Listed below are the Poisson's ratio and mean nearest-neighbour distance of 9 crystals of space group P6_3/m. All values were calculated with PBEsol in the unnamed plane-wave code.

```
crystal,Poisson's ratio,mean nearest-neighbour distance (Å)
Nb3Se4,0.253,2.5891
BaMo3Te3,0.260,2.8398
Si3N4,0.291,1.7360
Si3As3N,0.304,2.0150
Nb3S4,0.274,2.4628
Ge3N4,0.313,1.8370
Ti4Al3,0.262,2.7010
Nb3Te4,0.238,2.7856
Sn3N4,0.375,2.0298
```

Crystals with a larger mean nearest-neighbour distance tend to have a lower Poisson's ratio. One exception is Sn3N4, whose mean nearest-neighbour distance (2.0298 Å) is larger than that of Si3N4 (1.7360 Å) while its Poisson's ratio (0.375) is higher than that of Si3N4 (0.291).